## How point defects in crystals that contain bromine compare in outward shift of the neighbours, maximum shift of a host atom and defect formation energy

Each of the 7 point defects in crystals that contain bromine in this table comes with its outward shift of the neighbours, maximum shift of a host atom and defect formation energy, as calculated with PBE in Quantum ESPRESSO.

| crystal | crystal structure | defect | mean outward shift of neighbours (Å) | max. shift of a host atom (Å) | defect formation energy (eV) |
|---|---|---|---|---|---|
| NaBr | rock salt | Br vacancy, cell of 31 atoms | 0.0 | 0.044 | 0.87 |
| AgBr | rock salt | Ag vacancy, cell of 31 atoms | 0.1 | 0.106 | 0.28 |
| CsBr | I4/mmm | Cs vacancy, −1.5% biaxial strain in the (001) plane, cell of 31 atoms | 0.1 | 0.190 | 0.95 |
| RbKIBr | P4/mmm | Br vacancy, cell of 31 atoms | 0.1 | 0.230 | 4.03 |
| PbSbBrO2 | I4mm | Sb vacancy, cell of 24 atoms | 0.4 | 0.445 | 3.93 |
| K3BrCl2 | P-6m2 | K vacancy (next to 6 Cl), cell of 23 atoms | 0.2 | 0.459 | 4.62 |
| Cs3Sb2Br9 | P-3m1 | Sb vacancy, cell of 27 atoms | -0.2 | 3.323 | 2.70 |

The Sb vacancy in Cs3Sb2Br9 has the largest maximum shift of a host atom in the table, at 3.323 Å, and the Br vacancy in NaBr the smallest, at 0.044 Å. A larger maximum shift of a host atom mostly comes with a higher defect formation energy. Compare the Sb vacancy in Cs3Sb2Br9 with the Br vacancy in RbKIBr. The Sb vacancy in Cs3Sb2Br9 has a larger maximum shift of a host atom, 3.323 Å against 0.230 Å, and still its defect formation energy, at 2.70 eV, is lower than that of the Br vacancy in RbKIBr, at 4.03 eV. All defects are taken as neutral. Their energies assume that atoms are exchanged with the pure elements.